**Table of distance to the site's neighbours, change in volume per atom, substitution energy and gap between filled and empty levels for germanium-doped crystals that contain oxygen**

This table gives calculated values of the distance to the site's neighbours, change in volume per atom, substitution energy and gap between filled and empty levels for 7 germanium-doped crystals that contain oxygen, obtained with r2SCAN in the unnamed code.

\begin{tabular}{lrrrrrr}
\hline
crystal & crystal structure & defect & mean distance to neighbours (Å) & change in volume (\%) & substitution energy (eV) & gap between filled and empty levels (eV) \\
\hline
MgAlInO4 & R3m & Ge-doped, cell of 28 atoms & 1.905 & 2.5 & 5.7 & 0.000 \\
HfSnO4 & P-42\_1m & Ge-doped, cell of 24 atoms & 1.938 & -3.3 & 6.2 & 2.843 \\
Ta2O5 & Cmmm & Ge-doped, +0.8\% biaxial strain in the (001) plane, cell of 42 atoms & 1.937 & -0.7 & 7.2 & 0.000 \\
Ba3SnO & Pm-3m & Ge-doped, cell of 35 atoms & 3.827 & -0.7 & 0.7 & 0.000 \\
Zn2GaNO2 & Cmc2\_1 & Ge-doped, cell of 36 atoms & 1.834 & 0.8 & 1.5 & 0.000 \\
Cd2SnO4 & Pbam & Ge-doped, cell of 28 atoms & 1.949 & -2.4 & 0.4 & 1.165 \\
InGaZnO4 & R3m & Ge-doped, cell of 28 atoms & 1.872 & 1.2 & 2.1 & 0.000 \\
\hline
\end{tabular}

Of the crystals listed, Ge-doped MgAlInO4 has the largest change in volume per atom, 2.5 %, and Ge-doped HfSnO4 has the smallest, −3.3 %. There is a general tendency for the gap between filled and empty levels to be smaller where the change in volume per atom is larger. The 3 crystals that contain tin have a mean change in volume per atom of −2.1 %. For the others the mean is 0.9 %.

All defects considered are neutral. Their energies are given for atoms exchanged with the pure elements.